### Bulk moduli of crystals that contain antimony

The table that follows gathers 13 crystals that contain antimony together with their bulk moduli. The values are not measured but calculated, with MACE-MPA-0 as implemented in MACE. The mean atomic mass in the table is not a result of the calculations. It follows directly from the chemical formula.

```json
[
  {"crystal": "Li2TaSbO6 (P4/m)", "bulk modulus (GPa)": 146.68, "mean atomic mass (u)": 41.3},
  {"crystal": "Ba2LaSbO6 (R-3)", "bulk modulus (GPa)": 115.78, "mean atomic mass (u)": 63.1},
  {"crystal": "PbSbAsO6 (P312)", "bulk modulus (GPa)": 99.10, "mean atomic mass (u)": 55.5},
  {"crystal": "Al5Sb2As2P (Cm)", "bulk modulus (GPa)": 68.35, "mean atomic mass (u)": 55.9},
  {"crystal": "BiSbP2O10 (P-1)", "bulk modulus (GPa)": 63.65, "mean atomic mass (u)": 39.5},
  {"crystal": "Al2SbAs (F-43m)", "bulk modulus (GPa)": 60.54, "mean atomic mass (u)": 62.7},
  {"crystal": "Ga5SbAs2N2 (P1)", "bulk modulus (GPa)": 59.61, "mean atomic mass (u)": 64.8},
  {"crystal": "Al2GaInSbAs3 (Cm)", "bulk modulus (GPa)": 58.81, "mean atomic mass (u)": 73.1},
  {"crystal": "GaIn5SbAs4P (Pm)", "bulk modulus (GPa)": 50.22, "mean atomic mass (u)": 91.4},
  {"crystal": "Ga2In2Sb3P (Amm2)", "bulk modulus (GPa)": 47.63, "mean atomic mass (u)": 95.7},
  {"crystal": "ZnSiBiSb (I2_12_12_1)", "bulk modulus (GPa)": 47.05, "mean atomic mass (u)": 106.1},
  {"crystal": "In2AuSb2 (Aea2)", "bulk modulus (GPa)": 46.85, "mean atomic mass (u)": 134.0},
  {"crystal": "Al3GaIn2Sb6 (Cm)", "bulk modulus (GPa)": 46.83, "mean atomic mass (u)": 92.6}
]
```

I find that mean atomic mass and bulk modulus tend to move in opposite directions: where the mean atomic mass is higher, the bulk modulus is usually lower. I note an exception in Ba2LaSbO6 and BiSbP2O10. Although Ba2LaSbO6 has a higher mean atomic mass (63.1 u) than BiSbP2O10 (39.5 u), its bulk modulus of 115.78 GPa is higher than the 63.65 GPa found for BiSbP2O10. Similar mean atomic masses do not imply similar bulk moduli, as Ba2LaSbO6 and Al2SbAs show: 63.1 u and 62.7 u in mean atomic mass, but 115.78 GPa and 60.54 GPa in bulk modulus.